### Calculated densities of crystals of space group R3

Calculations with rSCAN in VASP gave the densities of 7 crystals of space group R3, which are listed in the table. Unlike the other columns, the mean atomic mass came from the formula rather than from the calculations.

| crystal | mean atomic mass (u) | density (g/cm³) |
|---|---|---|
| ScAlGaInO6 | 35.25 | 5.627 |
| AlGaIn2O6 | 42.23 | 6.628 |
| LiTaNbAgO6 | 48.47 | 6.912 |
| Ru4Si3Sn | 75.91 | 8.890 |
| Ru4Si3Pb | 86.97 | 9.889 |
| Sc2AlGaO6 | 28.26 | 4.602 |
| Ru4Si3Ge | 70.15 | 8.686 |

The highest density in the table belonged to Ru4Si3Pb (9.889 g/cm³), the lowest to Sc2AlGaO6 (4.602 g/cm³). Sorted by the mean atomic mass, the crystals stood in exactly the same order as sorted by the density, without exception.

The series Ru4Si3Ge 8.686 g/cm³, Ru4Si3Sn 8.890 g/cm³, Ru4Si3Pb 9.889 g/cm³ differed in one element only, taken down a group, and the density grew at each step. Averaged over the 4 crystals that contain oxygen, the density was 5.942 g/cm³, against 9.155 g/cm³ for the rest.